Elastic constant C11, transverse speed of sound and Young's modulus across crystals of space group P3m1

This brief covers 12 crystals of space group P3m1. The elastic constant C11, transverse speed of sound and Young's modulus in the table come from my PET-MAD-S 1.6 calculations in UPET 0.3.1. Unlike the other columns, the mean atomic mass follows from the formula alone.

| crystal | mean atomic mass (u) | C11 (GPa) | transverse speed of sound (km/s) | Young's modulus (GPa) |
|---|---|---|---|---|
| Hf2MoCN2 | 82 | 394.6 | 3.134 | 300.85 |
| HfTiNbN3 | 60 | 375.6 | 3.681 | 320.73 |
| B3AsPN | 25 | 288.8 | 5.043 | 255.70 |
| Ti3NbAl2N2 | 40 | 277.6 | 4.817 | 273.24 |
| MgSnN2 | 43 | 227.1 | 3.569 | 164.60 |
| TaVSi | 87 | 212.5 | 1.932 | 96.44 |
| Ga2BP3 | 41 | 188.5 | 4.162 | 165.67 |
| Al2GaP3 | 36 | 153.2 | 4.039 | 119.70 |
| Si3Sn | 51 | 127.0 | 3.375 | 102.69 |
| Al6SbAs3P2 | 48 | 122.5 | 3.361 | 97.39 |
| Ga6SbAs3N2 | 66 | 114.2 | 2.464 | 88.69 |
| Cd8Te4SeS3 | 99 | 63.4 | 1.514 | 33.99 |

I see a tendency for a higher Young's modulus to go with a higher elastic constant C11. It is not without exceptions. Al2GaP3 and TaVSi do not fit the tendency. With 119.70 GPa against 96.44 GPa, Al2GaP3 has the higher Young's modulus, while its elastic constant C11 of 153.2 GPa is lower than the 212.5 GPa of TaVSi.